# Formation energy, density and mean nearest-neighbour distance across crystals that contain silicon

Let's look at 10 crystals that contain silicon. We use VASP with r2SCAN to calculate their formation energy, density and mean nearest-neighbour distance, and the table sums them up.

| crystal | formation energy (eV/atom) | density (g/cm³) | mean nearest-neighbour distance (Å) |
|---|---|---|---|
| Si6Ge5C (P31m) | 0.0858 | 3.97 | 2.1866 |
| VSiGe (F222) | -0.2262 | 6.22 | 2.5013 |
| Ga2SiSe (I-42d) | -0.3084 | 4.42 | 2.4278 |
| GaSiP (R3m) | -0.3201 | 3.53 | 2.3250 |
| NiPdSiGe (Pmn2_1) | -0.3727 | 7.82 | 2.3683 |
| ZrNiSi2 (Pmc2_1) | -0.4010 | 5.71 | 2.4416 |
| TiTaSi (P3_212) | -0.4066 | 8.95 | 2.7095 |
| Ru4Si3Sn (R3) | -0.4127 | 8.89 | 2.4376 |
| CoNiIrSi6 (P3m1) | -0.4364 | 6.52 | 2.3131 |
| PdPt7Si7Ge (Pm) | -0.6418 | 11.87 | 2.4245 |

If we scan the density column, PdPt7Si7Ge comes out on top and GaSiP ends up at the bottom. The table shows a clear tendency. Crystals whose formation energy is higher mostly have a density that is lower. Compare VSiGe with GaSiP. With -0.2262 eV/atom against -0.3201 eV/atom, VSiGe has the higher formation energy, yet its density of 6.22 g/cm³ comes out higher than the 3.53 g/cm³ we find for GaSiP. TiTaSi and CoNiIrSi6 break the pattern too: TiTaSi has the higher formation energy (-0.4066 eV/atom against -0.4364 eV/atom), yet its density is higher, 8.95 g/cm³ against 6.52 g/cm³.